## Maximum gap near the Fermi level and defect formation energy of oxygen interstitials

The maximum gap near the Fermi level and defect formation energy of 8 oxygen interstitials fill the table below. None of these numbers is measured. VASP computes them all with PBEsol.

```json
[
  {"crystal": "Al2TeC", "crystal structure": "R3m", "defect": "O interstitial, cell of 65 atoms", "max. gap near the Fermi level (eV)": 0.323, "defect formation energy (eV)": -2.645},
  {"crystal": "K3I2Cl", "crystal structure": "C2/m", "defect": "O interstitial, +2.4% biaxial strain in the (11-20) plane, cell of 25 atoms", "max. gap near the Fermi level (eV)": 2.190, "defect formation energy (eV)": 0.364},
  {"crystal": "AlGaIn2O6", "crystal structure": "P-6m2", "defect": "O interstitial, cell of 31 atoms", "max. gap near the Fermi level (eV)": 2.053, "defect formation energy (eV)": 1.719},
  {"crystal": "Ga3InP4", "crystal structure": "P-43m", "defect": "O interstitial, cell of 33 atoms", "max. gap near the Fermi level (eV)": 1.158, "defect formation energy (eV)": -1.405},
  {"crystal": "SiO2", "crystal structure": "rutile", "defect": "O interstitial, cell of 25 atoms", "max. gap near the Fermi level (eV)": 5.246, "defect formation energy (eV)": 5.293},
  {"crystal": "Ag2BiO3", "crystal structure": "Pc", "defect": "O interstitial, cell of 25 atoms", "max. gap near the Fermi level (eV)": 0.975, "defect formation energy (eV)": 0.712},
  {"crystal": "ZrO2", "crystal structure": "P4_2/nmc", "defect": "O interstitial, cell of 49 atoms", "max. gap near the Fermi level (eV)": 3.992, "defect formation energy (eV)": 1.730},
  {"crystal": "Zn2TeSe", "crystal structure": "Cm", "defect": "O interstitial, −1.5% biaxial strain in the (11-20) plane, cell of 33 atoms", "max. gap near the Fermi level (eV)": 0.612, "defect formation energy (eV)": -0.234}
]
```

The maximum gap near the Fermi level ranges from 0.323 eV for the O interstitial in Al2TeC up to 5.246 eV for the O interstitial in SiO2. Crystals with a higher defect formation energy mostly have a larger maximum gap near the Fermi level as well. Compare the O interstitial in AlGaIn2O6 with the O interstitial in K3I2Cl. The defect formation energy is higher for the O interstitial in AlGaIn2O6, 1.719 eV against 0.364 eV, and still the maximum gap near the Fermi level of the O interstitial in AlGaIn2O6 is smaller: 2.053 eV against 2.190 eV. Split the table in two: 4 crystals contain oxygen and average a maximum gap near the Fermi level of 3.067 eV, and the remaining ones average 1.071 eV. These are neutral defects, with energies given for atoms exchanged with the pure elements.